Band gaps of crystals of space group Cm that contain selenium

The table lists the band gaps of 10 crystals of space group Cm that contain selenium, calculated with WC in GPAW. Before these calculations, the structures were relaxed with PBEsol, which is a different method. The mean atomic mass follows from the formula alone and does not come from the calculations.

| crystal | mean atomic mass (u) | band gap (eV) |
|---|---|---|
| BiSbTe2Se2 | 123.98 | 0.29 |
| Cd5HgTe3Se3 | 115.20 | 0.00 |
| Ge3PbSe4 | 92.62 | 0.15 |
| Au2HgSiTeSe3 | 123.39 | 0.00 |
| Cd4Te2SeS | 101.98 | 0.37 |
| Pb4Te2SeS | 149.38 | 0.85 |
| Ge2Sn2Te3Se | 105.56 | 0.26 |
| Zn4Te2SeS | 78.47 | 0.82 |
| Hg4Te2SeS | 146.07 | 0.00 |
| Ag2HgSiTeSe3 | 101.12 | 0.00 |

For these crystals, knowing the mean atomic mass says little about the band gap. Along Zn4Te2SeS 0.82 eV, Cd4Te2SeS 0.37 eV, Hg4Te2SeS 0.00 eV, where only one element changes down a group, each step lowers the band gap. Band gaps calculated with WC are usually smaller than measured ones.